# Computed distance to the site's neighbours and change in volume per atom for a set of point defects in crystals that contain nitrogen

We calculate the distance to the site's neighbours and change in volume per atom of 11 point defects in crystals that contain nitrogen with PET-OMat-S, using UPET, and collect the results in the table below.

| crystal | crystal structure | defect | mean distance to neighbours (Å) | change in volume (%) |
|---|---|---|---|---|
| In4PN3 | P-43m | Si-doped, cell of 32 atoms | 2.479 | 0.77 |
| ScInN2 | C2/m | O-doped, cell of 32 atoms | 2.360 | 0.31 |
| Zr2VN3 | P-3m1 | 25% Sn | 3.025 | 12.83 |
| InN | wurtzite | 12.5% Cd | 2.258 | 0.84 |
| Hf4C3N | R-3m | Cl-doped, cell of 32 atoms | 2.493 | 2.23 |
| HfTi2N3 | P-3m1 | Sn-doped, cell of 24 atoms | 2.188 | 2.68 |
| AlBSbN | R3m | Zn-doped, cell of 28 atoms | 2.231 | 0.42 |
| AlGaInN3 | P3m1 | 25% Cd | 2.231 | 3.76 |
| Si5GeN8 | Cc | Ga-doped, cell of 28 atoms | 1.890 | 2.14 |
| YScGaN3 | P3m1 | C-doped, cell of 24 atoms | 2.238 | 0.94 |
| ZrHfN2 | Pm | 8.33% C | 2.274 | 0.66 |

The change in volume per atom and the distance to the site's neighbours show no clear relation in this table. Of all entries, Zr2VN3 with 25% Sn shows the largest change in volume per atom (12.83 %) and O-doped ScInN2 the smallest (0.31 %).